## Poisson's ratio, minimum optical phonon frequency and mean nearest-neighbour distance of crystals of space group Cmmm that contain oxygen from calculation

Below are 10 crystals of space group Cmmm that contain oxygen. Their Poisson's ratio, minimum optical phonon frequency and mean nearest-neighbour distance come from PET-OMat-S calculations carried out in UPET 0.3.1.

```
crystal    Poisson's ratio  min. optical phonon at Γ (cm⁻¹)  mean nearest-neighbour distance (Å)
W2TeO9               0.229                            38.99                                1.926
Re3MoO12             0.266                            32.17                                1.890
MnSiO4               0.279                           131.57                                1.820
TaV4RuO12            0.293                          −237.10                                1.952
ZrHf2VO8             0.294                            78.72                                2.027
Ta3VO8               0.304                            89.53                                2.017
NbV3O8               0.305                           −84.93                                1.965
NbCrO4               0.316                          −143.38                                2.009
TaNb3O8              0.320                            33.15                                2.031
Ir3RuO8              0.332                           160.65                                1.970
```

Comparing any two crystals, the one with the higher Poisson's ratio usually has the larger mean nearest-neighbour distance too. The tendency does not hold for Ir3RuO8 and ZrHf2VO8. Although Ir3RuO8 has the higher Poisson's ratio, 0.332 compared with 0.294, its mean nearest-neighbour distance of 1.970 Å is smaller than the 2.027 Å of ZrHf2VO8. TaNb3O8 has the largest mean nearest-neighbour distance in the table, 2.031 Å, and MnSiO4 the smallest, 1.820 Å. Some frequencies in this table are negative. A negative entry marks an imaginary frequency, so the structure is not stable as given.